**Table of volume per atom and density for crystals of three elements**

The data set covers 15 crystals of three elements. Their volume per atom and density are computed values, from HSE12 calculations run in the unnamed plane-wave code. Mean atomic mass depends only on the formula, so it is listed as given rather than computed.

| crystal | structure | mean atomic mass (u) | volume per atom (Å³) | density (g/cm³) |
|---|---|---|---|---|
| GaFe2Pt | F-43m | 94 | 13.599 | 11.49 |
| TiAlCo2 | P4/mmm | 48 | 11.901 | 6.72 |
| TiTaAl4 | Amm2 | 56 | 15.710 | 5.93 |
| Fe2PtPb | F-43m | 128 | 16.143 | 13.22 |
| TiCu4Ru | F-43m | 67 | 12.625 | 8.84 |
| Ru3WO8 | Immm | 51 | 10.583 | 8.04 |
| Cu3AsSe4 | P-43m | 73 | 21.557 | 5.60 |
| Fe2PtSn | F-43m | 106 | 15.233 | 11.60 |
| Al4RuOs | Pmc2_1 | 67 | 13.736 | 8.04 |
| Al5CoPd3 | Imm2 | 57 | 13.954 | 6.78 |
| In5Au6Bi | R32 | 164 | 22.928 | 11.86 |
| TiAlCu2 | P4/mmm | 50 | 13.814 | 6.07 |
| Hf3WO8 | Immm | 71 | 12.251 | 9.57 |
| V2GaC | P6_3/mmc | 46 | 11.495 | 6.63 |
| InCuPd2 | I4/mmm | 98 | 15.340 | 10.59 |

As a rule, though not without exception, a larger volume per atom is accompanied by a higher mean atomic mass in this set. The trend does not hold for TiTaAl4 and GaFe2Pt. Although TiTaAl4 has the larger volume per atom of the two (15.710 Å³ versus 13.599 Å³), its mean atomic mass of 56 u is lower than that of GaFe2Pt (94 u). Splitting the table, the 3 crystals that contain ruthenium average 12.315 Å³ in volume per atom, and the remainder 15.327 Å³.